## Data brief on point defects in crystals that contain indium: distance to the site's neighbours and change in volume per atom

The table holds calculated distance to the site's neighbours and change in volume per atom for 8 point defects in crystals that contain indium. All runs used SevenNet-l3i5+D3(BJ) in SevenNet.

| crystal | crystal structure | defect | mean distance to neighbours (Å) | change in volume (%) |
|---|---|---|---|---|
| In2SeS | P6_3mc | N-doped, cell of 32 atoms | 2.1376 | -1.61 |
| Ga2In2TeSe3 | P3m1 | Sb-doped, cell of 32 atoms | 2.6398 | -0.42 |
| GaIn3S4 | P3m1 | Sn-doped, cell of 32 atoms | 2.6320 | 0.03 |
| Al2Ga3InN6 | P3m1 | C-doped, cell of 36 atoms | 2.0150 | 0.06 |
| Al3InB2N6 | P1 | 16.7% O | 1.6310 | 0.54 |
| Ga3InSe3S | P3m1 | 3.7% Cd | 2.6275 | 0.86 |
| Ga3InAs2P2 | R3m | Ge-doped, cell of 32 atoms | 2.4860 | 0.95 |
| GaIn3N4 | Pm | 12.5% Si | 2.3885 | 7.45 |

There is no evident trend connecting the distance to the site's neighbours with the change in volume per atom in these data. I find the largest distance to the site's neighbours for Sb-doped Ga2In2TeSe3 (2.6398 Å) and the smallest for Al3InB2N6 with 16.7% O (1.6310 Å).